### Density of states near the Fermi level and mean nearest-neighbour distance of films that contain silicon

Each row is one of 9 films that contain silicon. The columns give the density of states near the Fermi level and mean nearest-neighbour distance. These are calculated values (PBE, CP2K).

```json
[
  {"crystal": "Ni2SiGe(100)", "crystal structure": "P2_1", "film": "9.3 Å", "DOS within 0.2 eV of the Fermi level (states/eV per atom)": 0.42, "mean nearest-neighbour distance (Å)": 2.350},
  {"crystal": "PdPtSi2(010)", "crystal structure": "Pmn2_1", "film": "16.7 Å", "DOS within 0.2 eV of the Fermi level (states/eV per atom)": 0.38, "mean nearest-neighbour distance (Å)": 2.437},
  {"crystal": "NiPdSiGe(010)", "crystal structure": "Pmc2_1", "film": "17.8 Å", "DOS within 0.2 eV of the Fermi level (states/eV per atom)": 0.41, "mean nearest-neighbour distance (Å)": 2.386},
  {"crystal": "Si3Ge2C(11-20)", "crystal structure": "P3m1", "film": "5.4 Å", "DOS within 0.2 eV of the Fermi level (states/eV per atom)": 0.41, "mean nearest-neighbour distance (Å)": 2.166},
  {"crystal": "WSiGe(001)", "crystal structure": "Cmcm", "film": "6.9 Å", "DOS within 0.2 eV of the Fermi level (states/eV per atom)": 0.61, "mean nearest-neighbour distance (Å)": 2.544},
  {"crystal": "NiSi(100)", "crystal structure": "Pnma", "film": "7.8 Å", "DOS within 0.2 eV of the Fermi level (states/eV per atom)": 0.57, "mean nearest-neighbour distance (Å)": 2.291},
  {"crystal": "TiSi(010)", "crystal structure": "–", "film": "8 Å, Ti at the surface", "DOS within 0.2 eV of the Fermi level (states/eV per atom)": 0.86, "mean nearest-neighbour distance (Å)": 2.617},
  {"crystal": "Ti2PdSi2Ge(010)", "crystal structure": "–", "film": "9 Å, Pd at the surface", "DOS within 0.2 eV of the Fermi level (states/eV per atom)": 0.74, "mean nearest-neighbour distance (Å)": 2.579},
  {"crystal": "MoSiO4(100)", "crystal structure": "Cmmm", "film": "12.7 Å", "DOS within 0.2 eV of the Fermi level (states/eV per atom)": 0.19, "mean nearest-neighbour distance (Å)": 1.831}
]
```

Compare the density of states near the Fermi level and mean nearest-neighbour distance columns. Mostly, where the density of states near the Fermi level is higher, the mean nearest-neighbour distance is larger too. The trend is not strict. For NiSi(100) the density of states near the Fermi level is 0.57 states/eV per atom, for PdPtSi2(010) it is 0.38 states/eV per atom. So NiSi(100) has the higher density of states near the Fermi level. But the mean nearest-neighbour distance of NiSi(100) (2.291 Å) is smaller than that of PdPtSi2(010) (2.437 Å). TiSi(010) has the highest density of states near the Fermi level in the table, with 0.86 states/eV per atom. MoSiO4(100) has the lowest density of states near the Fermi level, with 0.19 states/eV per atom.